Each of the 9 films that contain gallium in the table was calculated with PBE in Quantum ESPRESSO 7.5, and the table gives the resulting surface energy, ionisation energy and minimum direct gap.

```json
[
  {"crystal": "GaIn5As6(010)", "crystal structure": "Cm", "film": "6.5 Å", "surface energy (J/m²)": 0.5, "ionisation energy (eV)": 4.9, "minimum direct gap (eV)": 0.77},
  {"crystal": "Ga4InAs5(11-20)", "crystal structure": "R3m", "film": "8.3 Å", "surface energy (J/m²)": 0.5, "ionisation energy (eV)": 4.9, "minimum direct gap (eV)": 1.03},
  {"crystal": "AlGaIn2Sb4(11-20)", "crystal structure": "R3m", "film": "9.1 Å", "surface energy (J/m²)": 0.4, "ionisation energy (eV)": 4.6, "minimum direct gap (eV)": 0.85},
  {"crystal": "Al3Ga2As2P3(11-20)", "crystal structure": "R3m", "film": "4.0 Å", "surface energy (J/m²)": 0.6, "ionisation energy (eV)": 5.7, "minimum direct gap (eV)": 2.06},
  {"crystal": "GaCuS2(11-20)", "crystal structure": "P3m1", "film": "7.6 Å", "surface energy (J/m²)": 0.2, "ionisation energy (eV)": 5.1, "minimum direct gap (eV)": 0.82},
  {"crystal": "Al2GaAs2P(010)", "crystal structure": "Cm", "film": "8.0 Å", "surface energy (J/m²)": 0.7, "ionisation energy (eV)": 5.4, "minimum direct gap (eV)": 1.43},
  {"crystal": "GaAlP2(100)", "crystal structure": "P-4m2", "film": "17.5 Å", "surface energy (J/m²)": 0.8, "ionisation energy (eV)": 5.5, "minimum direct gap (eV)": 1.59},
  {"crystal": "Ga5InAs6(010)", "crystal structure": "Cm", "film": "6.2 Å", "surface energy (J/m²)": 0.6, "ionisation energy (eV)": 5.0, "minimum direct gap (eV)": 0.75},
  {"crystal": "AlGa5N6(10-10)", "crystal structure": "P31m", "film": "14.4 Å", "surface energy (J/m²)": 1.6, "ionisation energy (eV)": 5.9, "minimum direct gap (eV)": 1.95}
]
```

In most pairs of crystals, the one with the higher surface energy also has the higher ionisation energy. The comparison of GaIn5As6(010) with GaCuS2(11-20) runs against the tendency: the surface energy of GaIn5As6(010) is higher (0.5 J/m² against 0.2 J/m²), whereas its ionisation energy is lower (4.9 eV against 5.1 eV). Among these crystals, AlGa5N6(10-10) has the highest ionisation energy, 5.9 eV, and AlGaIn2Sb4(11-20) has the lowest, 4.6 eV.